The table lists the densities of states near the Fermi level of 11 crystals of two elements, calculated with LDA in Quantum ESPRESSO. The calculations used crystal structures that had been relaxed with PBE. Values of the mean atomic mass were obtained from the formula, not from the calculations.

| crystal | structure | mean atomic mass (u) | DOS within 0.2 eV of the Fermi level (states/eV per atom) |
|---|---|---|---|
| LiZn | Fd-3m | 36.2 | 0.32 |
| NiSi | P2_13 | 43.4 | 0.34 |
| In4Cu | Ccce | 104.6 | 0.39 |
| Mo3Ge | Pm-3n | 90.1 | 0.46 |
| HfSi | Cmmm | 103.3 | 0.47 |
| Ta2Si | I4/mcm | 130.0 | 0.58 |
| Al2Mo | Cmmm | 50.0 | 0.73 |
| Ta2Ir | I4/mcm | 184.7 | 0.85 |
| Ta2Co | I4/mcm | 140.3 | 0.87 |
| Ta3Ge | Pm-3n | 153.9 | 1.15 |
| Fe3Pt2 | P4/mmm | 111.5 | 1.27 |

A higher density of states near the Fermi level is mostly accompanied by a higher mean atomic mass in this table. An exception is Al2Mo: its density of states near the Fermi level is higher than that of In4Cu (0.73 states/eV per atom against 0.39 states/eV per atom), yet its mean atomic mass is lower (50.0 u against 104.6 u).

Fe3Pt2 and Ta2Ir also depart from the trend. Fe3Pt2 has the higher density of states near the Fermi level (1.27 states/eV per atom against 0.85 states/eV per atom) but the lower mean atomic mass (111.5 u against 184.7 u). Fe3Pt2 has the highest density of states near the Fermi level of all entries, 1.27 states/eV per atom, while LiZn has the lowest density of states near the Fermi level, 0.32 states/eV per atom. A mean density of states near the Fermi level of 0.86 states/eV per atom is found for the 4 crystals that contain tantalum, and one of 0.57 states/eV per atom for the rest.